Each of the 11 crystals that contain antimony below is given with its elastic constant C12 and volume per atom. These were calculated with SevenNet-l3i5+D3(BJ) in SevenNet 0.13.0.

```
crystal           structure  C12 (GPa)  volume per atom (Å³)
Al4In4Sb4AsP3           R3m       37.5                  27.8
YPdSb          half-Heusler       69.0                  23.2
AlIn2Sb3               P3m1       36.3                  33.0
Mg2SbI                  R3m       30.7                  33.3
NaLiNbSbO6               R3       72.7                  11.3
YPtSb          half-Heusler       82.2                  23.4
AlIn3Sb2P2              R3m       40.6                  28.4
Sb2Te3                 R-3m       25.6                  31.4
BiSbTeSe2               R3m       27.9                  28.8
SiSbTe3                 R-3       20.2                  30.7
Na3SbTe4              I-43m       12.6                  29.4
```

YPtSb has the highest elastic constant C12 in the table, 82.2 GPa. Na3SbTe4 has the lowest elastic constant C12, 12.6 GPa. A larger volume per atom goes with a lower elastic constant C12 in most cases here. Compare Mg2SbI and Na3SbTe4. The volume per atom is larger for Mg2SbI (33.3 Å³) than for Na3SbTe4 (29.4 Å³). The elastic constant C12 is higher for Mg2SbI (30.7 GPa) than for Na3SbTe4 (12.6 GPa).